Calculated densities for 6 crystals of space group P4/mmm. Method: PBE+D3(BJ). Code: the unnamed code. Mean atomic mass was taken from the chemical formula. No calculation involved.

| crystal | mean atomic mass (u) | density (g/cm³) |
|---|---|---|
| TlBi | 207 | 11.237 |
| InAgO2 | 64 | 7.226 |
| Ba2ZrHfO6 | 64 | 7.211 |
| GaAgO2 | 52 | 6.744 |
| AlAgO2 | 42 | 5.675 |
| CuCl2 | 45 | 2.961 |

Most crystals here follow one pattern. The higher the density, the higher the mean atomic mass. A few break it. One case that does not fit: AlAgO2 against CuCl2. The density of AlAgO2 is higher (5.675 g/cm³ against 2.961 g/cm³). Its mean atomic mass is lower (42 u against 45 u).

The atoms of CuCl2 take up more room than those of AlAgO2: 25.13 Å³ against 12.21 Å³ per atom. That is why CuCl2 is less dense even with heavier atoms. Density is mean atomic mass over volume per atom. Density along one group of the periodic table: AlAgO2 5.675 g/cm³, GaAgO2 6.744 g/cm³, InAgO2 7.226 g/cm³. Steady rise. Largest value of density is for TlBi (11.237 g/cm³). Smallest is for CuCl2 (2.961 g/cm³).